This file holds volume per atom and density for 18 crystals of space group Pmm2 that contain arsenic. The values come from r2SCAN calculations run in VASP. The mean atomic mass is given by the formula of each crystal. It is not a result of the calculations.

```
crystal,volume per atom (Å³),density (g/cm³),mean atomic mass (u)
CoNiAsP,12.9,7.20,55.88
CoIrAsP,14.3,10.39,89.26
CoPdAsP,14.5,7.76,67.81
CoPtAsP,14.7,10.17,89.98
TaNbAsP,16.7,9.47,94.94
Cu3AsSe4,21.6,5.58,72.68
AlGa5As4P2,21.9,4.66,61.44
Ga4As3P,22.1,5.02,66.83
Al2In2As3P,24.8,4.51,67.42
Al5GaSb2As4,24.9,4.16,62.32
GaIn3As2P2,25.6,5.08,78.25
In2AsP,27.1,5.14,83.88
Ga4Sb3As,27.2,5.48,89.89
GaIn3SbAs3,28.6,5.52,95.09
Al2In2BiSbAs2,29.4,5.39,95.52
AlIn5Sb2As4,29.6,5.35,95.36
Ga2In2Sb3As,30.3,5.54,101.16
GaIn3Sb3As,32.0,5.55,106.80
```

The table shows a trend. Where the volume per atom is larger, the mean atomic mass is mostly higher. Al5GaSb2As4 is an exception. Its volume per atom is larger than that of CoIrAsP (24.9 Å³ against 14.3 Å³). Yet its mean atomic mass is lower: 62.32 u against 89.26 u. Mean volume per atom: 14.1 Å³ for the 4 crystals that contain cobalt, 25.8 Å³ for the others.